### Table of maximum gap near the Fermi level and defect formation energy for point defects in crystals that contain nitrogen

The values in the table are computed ones: the maximum gap near the Fermi level and defect formation energy of 12 point defects in crystals that contain nitrogen, from r2SCAN runs in VASP.

```json
[
  {"crystal": "LiSi2N3", "crystal structure": "Cmc2_1", "defect": "H interstitial, cell of 37 atoms", "max. gap near the Fermi level (eV)": 3.3, "defect formation energy (eV)": 3.220},
  {"crystal": "Ge2SiN4", "crystal structure": "I-42d", "defect": "Si-on-Ge antisite, cell of 28 atoms", "max. gap near the Fermi level (eV)": 3.1, "defect formation energy (eV)": -2.455},
  {"crystal": "AlN", "crystal structure": "wurtzite", "defect": "N vacancy, cell of 47 atoms", "max. gap near the Fermi level (eV)": 3.0, "defect formation energy (eV)": 6.780},
  {"crystal": "LiH2N", "crystal structure": "I-4", "defect": "N vacancy, cell of 31 atoms", "max. gap near the Fermi level (eV)": 2.9, "defect formation energy (eV)": 3.374},
  {"crystal": "MgSiN2", "crystal structure": "Pna2_1", "defect": "Si-on-Mg antisite, cell of 32 atoms", "max. gap near the Fermi level (eV)": 2.6, "defect formation energy (eV)": 4.787},
  {"crystal": "Sc2AlIn2N5", "crystal structure": "C2/m", "defect": "Al-on-In antisite, cell of 30 atoms", "max. gap near the Fermi level (eV)": 2.0, "defect formation energy (eV)": -2.482},
  {"crystal": "Sc2GaIn2N5", "crystal structure": "Cm", "defect": "In-on-Sc antisite (site 1 of 2), cell of 30 atoms", "max. gap near the Fermi level (eV)": 1.9, "defect formation energy (eV)": 4.535},
  {"crystal": "ScAl2N3", "crystal structure": "Immm", "defect": "H interstitial, cell of 31 atoms", "max. gap near the Fermi level (eV)": 1.9, "defect formation energy (eV)": 2.739},
  {"crystal": "AlGa2N3", "crystal structure": "Imm2", "defect": "Ga vacancy, cell of 29 atoms", "max. gap near the Fermi level (eV)": 1.7, "defect formation energy (eV)": 7.361},
  {"crystal": "Si2Ge3SnN8", "crystal structure": "Pm", "defect": "N interstitial, cell of 29 atoms", "max. gap near the Fermi level (eV)": 1.4, "defect formation energy (eV)": 4.334},
  {"crystal": "B3P2N", "crystal structure": "Imm2", "defect": "P-on-B antisite (next to 2 N), cell of 30 atoms", "max. gap near the Fermi level (eV)": 1.2, "defect formation energy (eV)": 2.056},
  {"crystal": "Al3Ga2In3N8", "crystal structure": "P3m1", "defect": "N vacancy (site 6 of 8), cell of 47 atoms", "max. gap near the Fermi level (eV)": 0.9, "defect formation energy (eV)": 3.391}
]
```

Among these crystals, the N vacancy in Al3Ga2In3N8 has the smallest maximum gap near the Fermi level, 0.9 eV, while the H interstitial in LiSi2N3 has the largest maximum gap near the Fermi level, 3.3 eV. Knowing the maximum gap near the Fermi level of a crystal in this table tells you little about its defect formation energy. Averaged over the 3 crystals that contain gallium, the maximum gap near the Fermi level is 1.5 eV. For the remaining crystals the average is 2.4 eV.

The defects are neutral, and their energies refer to atoms exchanged with the pure elements.